**Volume per atom, minimum direct gap and density for a set of crystals of space group P3m1**

Listed below are 18 crystals of space group P3m1 with their volume per atom, minimum direct gap and density. The values were calculated in VASP at the r2SCAN level. The mean atomic mass was taken from the formula and was not calculated.

```
crystal,volume per atom (Å³),mean atomic mass (u),minimum direct gap (eV),density (g/cm³)
GaBPN,11.810,31,0.7,4.412
Rb2KNb3O9,13.472,42,3.1,5.199
YScIn2N4,15.826,52,1.2,5.502
LiYSeO,18.913,48,2.3,4.188
ScInPN,19.586,51,1.4,4.340
MgGeSnS3,20.757,52,0.6,4.158
Mg2Zn4Se3S3,22.160,54,2.3,4.016
SrAlSnH,22.409,59,1.5,4.341
GaInAsP,24.245,73,0.3,4.973
Mg3HgSeS3,24.259,56,1.3,3.839
Mg4TeS3,25.052,40,1.9,2.660
Zn5HgTe3S3,25.085,84,0.5,5.552
YAlP2,25.600,44,1.9,2.884
Ca2Mg4Bi3As,28.296,88,1.0,5.160
Mg4Te2SeS,28.780,58,2.3,3.342
Mg3Zn3Te5Se,30.038,82,1.4,4.542
Cd3Pb3SeS5,30.239,100,1.2,5.483
MgHg2Te3,34.926,135,0.2,6.405
```

No crystal in the table had a volume per atom above that of MgHg2Te3, which was 34.926 Å³, or below that of GaBPN, which was 11.810 Å³. In most cases, a larger volume per atom went with a higher mean atomic mass. One counterexample was Mg4TeS3, whose volume per atom of 25.052 Å³ was larger than that of YScIn2N4, at 15.826 Å³. Its mean atomic mass, 40 u, was nevertheless lower than the 52 u found for YScIn2N4. A further exception was found for YAlP2 and Mg2Zn4Se3S3: YAlP2 had the larger volume per atom (25.600 Å³ against 22.160 Å³), yet its mean atomic mass was lower than that of Mg2Zn4Se3S3 (44 u against 54 u). For Mg4TeS3 the volume per atom was 25.052 Å³ and the mean atomic mass 40 u. For Zn5HgTe3S3 the volume per atom was almost the same, 25.085 Å³, while the mean atomic mass was clearly different, 84 u. Averaged over the 3 crystals that contain nitrogen, the volume per atom was 15.741 Å³. For the rest it was 24.949 Å³.